Properties of crystals of two elements: minimum direct gaps

In the following table, 9 crystals of two elements are compared by their minimum direct gaps, as calculated with G0W0@PBE in ABINIT. The crystal structures were relaxed beforehand with PBE. The chemical formula fixes the mean atomic mass, so this quantity requires no calculation.

```
crystal             minimum direct gap (eV)  mean atomic mass (u)
BaC2 (I4/mmm)                          4.18                    54
NaBr (rock salt)                       6.43                    51
SrC2 (C2/c)                            4.62                    37
KBr (rock salt)                        6.83                    60
ZnS (zinc blende)                      3.11                    49
ZnTe (zinc blende)                     1.74                    96
LiCl (rock salt)                       9.01                    21
ZnSe (zinc blende)                     1.85                    72
MgTe (NiAs type)                       2.61                    76
```

As a rule, though with some exceptions, the mean atomic mass is lower for crystals whose minimum direct gap is larger. Against this tendency, the mean atomic mass of KBr is higher than that of ZnS, 60 u as opposed to 49 u, even though KBr has the larger minimum direct gap of the two (6.83 eV as opposed to 3.11 eV). Along ZnS 3.11 eV, ZnSe 1.85 eV, ZnTe 1.74 eV, where a single element is exchanged for the one below it in the periodic table, every step brings a decrease in minimum direct gap.